Iron-doped crystals: change in volume per atom, substitution energy and distance to the site's neighbours

For 15 iron-doped crystals we calculated the change in volume per atom, substitution energy and distance to the site's neighbours with PBEsol in VASP 6.6.1, and the results are gathered in the table below.

```
crystal     crystal structure                                                               defect  change in volume (%)  substitution energy (eV)  mean distance to neighbours (Å)
Si2GeN4                    Pm                                           Fe-doped, cell of 28 atoms                 1.641                       5.1                           1.8310
Mg2SiSnO6                  R3                                           Fe-doped, cell of 40 atoms                 0.886                       5.0                           1.8957
Ni3TeO6                    R3                                           Fe-doped, cell of 40 atoms                 0.712                       0.1                           2.0550
Mg2Zn3O5                   Cm                                           Fe-doped, cell of 30 atoms                 0.354                       1.5                           1.9631
YGa5Co                 P4/mmm                                           Fe-doped, cell of 28 atoms                 0.201                       0.3                           2.4279
LaNi2Ge2               I4/mmm                                           Fe-doped, cell of 25 atoms                 0.177                       0.6                           2.3758
GaAl3N4                  P3m1                                           Fe-doped, cell of 32 atoms                 0.086                       2.3                           1.9456
NbCuWMo                 F-43m                                           Fe-doped, cell of 32 atoms                -0.150                      -0.8                           2.6577
Al4Co2NiIr             P4/mmm                                           Fe-doped, cell of 32 atoms                -0.308                       0.5                           2.6340
Al6CoNi                 P-6m2                                           Fe-doped, cell of 32 atoms                -0.372                      -0.6                           2.5639
Pt2Si                    Fmmm  Fe-doped, +1.2% biaxial strain in the (110) plane, cell of 24 atoms                -0.377                       1.2                           2.6636
TaNbAl6                  C2/m                                           Fe-doped, cell of 24 atoms                -0.489                       1.2                           2.7834
MnPt                   P4/mmm                                           Fe-doped, cell of 32 atoms                -0.923                       0.3                           2.7097
AlCu                   P4/mmm  Fe-doped, +1.5% biaxial strain in the (001) plane, cell of 32 atoms                -1.849                      -1.1                           2.6841
Ru3PbO8                  C2/m                                           Fe-doped, cell of 24 atoms                -1.945                      -0.2                           1.9034
```

Fe-doped TaNbAl6 shows the largest distance to the site's neighbours in this set, 2.7834 Å, and Fe-doped Si2GeN4 the smallest, 1.8310 Å. Crystals with a larger change in volume per atom mostly have a smaller distance to the site's neighbours, although the trend is not strict. The tendency does not hold for Fe-doped NbCuWMo and Fe-doped Ru3PbO8. Although the change in volume per atom of Fe-doped NbCuWMo is larger (-0.150 % against -1.945 %), its distance to the site's neighbours is larger than that of Fe-doped Ru3PbO8 (2.6577 Å against 1.9034 Å). Taken as a group, the 4 crystals that contain oxygen have a mean distance to the site's neighbours of 1.9543 Å, the others one of 2.4797 Å. We consider only neutral defects, with energies taken for atoms exchanged with the pure elements.